Here 19 crystals that contain silicon are listed with formation energies. These values were calculated in GPAW 26.7.0 with r2SCAN. Mean atomic masses come from the chemical formula alone.

```
crystal,structure,formation energy (eV/atom),mean atomic mass (u)
TiNiSi4,Amm2,-0.13,36.5
Co2Ni3Si10,Immm,-0.41,38.3
Ti2MoSiC2,P-6m2,-0.73,40.6
Ti3Co2Si3,Cmcm,-0.74,43.2
CoNiRu2Si8,Cm,-0.39,45.4
Si5Sn3C4,Pm,0.62,45.4
HfTi5Si6,Pmmm,-0.50,48.9
ZrTi6TaSi8,Pmm2,-0.48,49.0
ZrHfTi2Si8,Pm,-0.56,49.2
ZrTi2MoSi4,Pmm2,-0.42,49.4
HfTi3Si4,Pmc2_1,-0.80,54.3
Si5Ge4PbC2,Cm,0.30,55.2
CoNiPd2Si4,Pm,-0.44,55.4
SiSn5C6,P31m,0.54,57.8
SiGe3,P-4m2,0.01,61.5
TiWSi2,Pmn2_1,-0.38,72.0
Si7Sn9,Cm,0.14,79.1
NiPt4Mo2Si5,Pm,-0.47,97.6
PtIrSi2,Pm,-0.75,110.9
```

In this table the mean atomic mass and the formation energy show no clear relation. The formation energy ranges from -0.80 eV/atom for HfTi3Si4 to 0.62 eV/atom for Si5Sn3C4.

A calculated crystal need not be one that can be made. Several of these exist only on paper.